Set out below are the elastic constant C13 and shear modulus of 15 crystals that contain carbon. Every value was calculated with the unnamed plane-wave code, using PBEsol.

| crystal | structure | C13 (GPa) | shear modulus (GPa) |
|---|---|---|---|
| HfNbC2 | I4_1/amd | 112 | 210 |
| Hf2TaC2N | P-3m1 | 176 | 203 |
| Ta4NbC4 | I4/m | 116 | 186 |
| HfTi2C3 | I4/mmm | 110 | 185 |
| W2SiC | P-6m2 | 207 | 178 |
| Nb3CN2 | I4/mmm | 119 | 173 |
| Zr2NbCN2 | I4mm | 112 | 169 |
| ZrHfCO | P4/mmm | 88 | 134 |
| Hf3AlC2 | P6_3/mmc | 78 | 127 |
| Nb2Si2C3 | I4/mmm | 105 | 105 |
| RuMoSiC | P3m1 | 272 | 77 |
| Si3GeSnC3 | R3m | 86 | 57 |
| ThIn4C4 | I4/m | 57 | 55 |
| Mn2FeC6N6 | P-31m | 70 | 33 |
| ScAl3C3 | P-6m2 | 50 | 22 |

The shear modulus ranges from 22 GPa for ScAl3C3 to 210 GPa for HfNbC2. There is a general tendency for the shear modulus to be higher in those crystals whose elastic constant C13 is higher. Compare RuMoSiC with HfTi2C3. With 272 GPa against 110 GPa, RuMoSiC has a higher elastic constant C13, yet its shear modulus of 77 GPa is lower than the 185 GPa of HfTi2C3. The tendency is also broken by W2SiC and HfNbC2. Of the two, W2SiC has the higher elastic constant C13, 207 GPa as against 112 GPa, while its shear modulus (178 GPa) is nonetheless lower than that of HfNbC2 (210 GPa). For the other crystals the mean shear modulus is 106 GPa, while for the 5 that contain hafnium it is 172 GPa.